Computed density of states near the Fermi level, formation energy and Fermi velocity for crystals of space group P2/m

Calculations with PBEsol, run in GPAW 26.7.0, provide the density of states near the Fermi level, formation energy and Fermi velocity of the 12 crystals of space group P2/m below. The mean atomic mass listed here derives from the formula and needs no calculation.

| crystal | mean atomic mass (u) | DOS within 0.2 eV of the Fermi level (states/eV per atom) | formation energy (eV/atom) | mean Fermi velocity (×10⁵ m/s) |
|---|---|---|---|---|
| GeBiTe2 | 134 | 0.50 | -0.020 | 7.83 |
| NbMo3 | 95 | 0.50 | -0.077 | 6.99 |
| ReW3 | 184 | 0.72 | 0.060 | 6.11 |
| TaNbW2 | 160 | 0.68 | -0.060 | 5.91 |
| ScNbMo2 | 82 | 1.00 | 0.093 | 4.00 |
| CoNiRu2 | 80 | 1.24 | 0.183 | 3.60 |
| NiMo3 | 87 | 0.90 | 0.126 | 3.49 |
| FeNiPtIr | 125 | 1.09 | -0.028 | 3.40 |
| CoCuAg2 | 85 | 0.86 | 0.332 | 3.13 |
| ScNb3 | 81 | 1.33 | 0.111 | 3.08 |
| MnFeNiPt | 91 | 1.35 | 0.017 | 2.53 |
| Ti3W | 82 | 1.43 | 0.009 | 2.27 |

- GeBiTe2 shows the highest Fermi velocity in the table, at 7.83 ×10⁵ m/s, while Ti3W shows the lowest Fermi velocity, at 2.27 ×10⁵ m/s.
- As a rule, the Fermi velocity is lower where the density of states near the Fermi level is higher, with some exceptions.
- CoNiRu2 runs against this trend. Its density of states near the Fermi level is higher than that of CoCuAg2 (1.24 states/eV per atom against 0.86 states/eV per atom), yet its Fermi velocity is higher (3.60 ×10⁵ m/s against 3.13 ×10⁵ m/s).